**Sheets that contain selenium: minimum direct gap, layer spacing, interlayer binding energy and mean nearest-neighbour distance**

For 6 sheets that contain selenium I calculated the minimum direct gap, layer spacing, interlayer binding energy and mean nearest-neighbour distance with LDA, using SIESTA 5.4.2. The results are in the table below.

<table>
<tr><th>crystal</th><th>form</th><th>minimum direct gap (eV)</th><th>layer spacing (Å)</th><th>binding energy of the two layers (J/m²)</th><th>mean nearest-neighbour distance (Å)</th></tr>
<tr><td>MoSeS</td><td>turned 180°, S over Mo</td><td>1.2</td><td>6.17</td><td>0.327</td><td>2.4350</td></tr>
<tr><td>PtSe2</td><td>parallel, Se over Se</td><td>1.0</td><td>6.21</td><td>0.155</td><td>2.5140</td></tr>
<tr><td>MoSe2</td><td>parallel, Se over Mo</td><td>1.5</td><td>6.40</td><td>0.277</td><td>2.5271</td></tr>
<tr><td>ZnSnSe2</td><td>parallel, Se over Zn</td><td>0.9</td><td>7.67</td><td>0.272</td><td>2.5598</td></tr>
<tr><td>Ga2TeSe</td><td>parallel, Te over Ga</td><td>0.9</td><td>8.05</td><td>0.183</td><td>2.4902</td></tr>
<tr><td>Bi2TeSe2</td><td>parallel, Se over Bi</td><td>0.8</td><td>9.94</td><td>0.236</td><td>2.9368</td></tr>
</table>

Of all entries, MoSe2 has the largest minimum direct gap, at 1.5 eV, and Bi2TeSe2 has the smallest, at 0.8 eV. On the whole, minimum direct gap falls as layer spacing rises in this table, with some exceptions. One exception is MoSe2: its layer spacing is larger than that of MoSeS (6.40 Å against 6.17 Å), yet its minimum direct gap is larger (1.5 eV against 1.2 eV).